Computed maximum atomic spin moment and surface energy for a set of films with (11-20) faces that contain cobalt

The table lists the maximum atomic spin moment and surface energy of 14 films with (11-20) faces that contain cobalt, which I calculated with PBEsol in VASP.

```
crystal,crystal structure,film,max. spin moment of an atom (μB),surface energy (J/m²)
MnCoSn(11-20),P6_3/mmc,8.6 Å,3.3,1.43
FeCo(11-20),R-3m,8.7 Å,2.9,2.75
FeCo2Ni4(11-20),R-3m,3.7 Å,2.9,2.70
Mn2Co2SiGe(11-20),P-6m2,4.0 Å,2.6,2.11
CoRh(11-20),WC type,9.2 Å,2.0,2.72
CoPd(11-20),WC type,7.9 Å,2.0,2.09
CoNi(11-20),WC type,3.7 Å,1.9,2.86
Co2Ni2Pt(11-20),R3m,6.4 Å,1.9,2.41
CoCu(11-20),R-3m,6.2 Å,1.8,2.31
CoCu2Ru(11-20),P3m1,7.7 Å,1.7,2.44
La2CoCuO6(11-20),R-3,10.9 Å,1.6,1.03
Al2Co(11-20),CdI2 type,4.1 Å,1.3,1.77
CoAg2Sn2(11-20),P-6m2,4.4 Å,0.9,1.01
CoW(11-20),WC type,5.4 Å,0.7,2.97
```

MnCoSn(11-20) has the largest maximum atomic spin moment in the table (3.3 μB), and CoW(11-20) has the smallest maximum atomic spin moment (0.7 μB). Knowing the maximum atomic spin moment of a crystal here says little about its surface energy.